### The surface energy and mean nearest-neighbour distance of films with (001) faces

The following table lists 17 films with (001) faces together with their surface energy and mean nearest-neighbour distance, values that were obtained from MACE-MPA-0+D3(BJ) calculations carried out in MACE.

```
crystal	crystal structure	film	surface energy (J/m²)	mean nearest-neighbour distance (Å)
RbHfAgTe3(001)	P2_1/m	10.0 Å	0.426	2.93
SrTe(001)	rock salt	13.4 Å	0.483	3.27
CdSb(001)	Pbca	4.3 Å	0.530	2.77
CdBiS2Cl(001)	Pnma	6.3 Å	0.624	2.58
LiBeAs(001)	P4/nmm	18.2 Å	0.677	2.41
GaBiO3(001)	C2/m	20.7 Å	0.705	2.04
TiGe2O6(001)	C2	17.6 Å	0.725	1.76
Cd2P3I(001)	C2/c	7.4 Å	0.729	2.48
Sb2O3(001)	Pccn	10.8 Å	0.884	2.02
Na2Be2O3(001)	P2_1/c	12.3 Å	1.064	1.79
YTaO4(001)	P2_1/c	3.8 Å	1.116	1.95
Sc2TaNbO8(001)	Immm	3.4 Å	1.174	2.02
HfTiO4(001)	P2_1/c	10.4 Å	1.344	1.91
SiGeN2O(001)	P2_1	14.4 Å	1.641	1.70
ZnSn2O5(001)	Cmcm	15.4 Å	1.703	2.01
SiO2(001)	P4_12_12	15.8 Å	2.083	1.61
CoSi(001)	P2_13	13.2 Å	2.854	2.29
```

Of all the crystals listed, SrTe(001) shows the largest mean nearest-neighbour distance (3.27 Å), while the smallest mean nearest-neighbour distance belongs to SiO2(001) (1.61 Å). As a rough tendency, rather than a strict rule, the surface energy is lower for those crystals whose mean nearest-neighbour distance is larger. The comparison between CoSi(001) and TiGe2O6(001) does not fit this picture. The mean nearest-neighbour distance of CoSi(001) is 2.29 Å, larger than the 1.76 Å of TiGe2O6(001), but the surface energy of CoSi(001) is higher, at 2.854 J/m² compared with 0.725 J/m². A close match in mean nearest-neighbour distance does not guarantee a similar surface energy: GaBiO3(001) and ZnSn2O5(001), with 2.04 Å and 2.01 Å, have a surface energy of 0.705 J/m² and 1.703 J/m² respectively.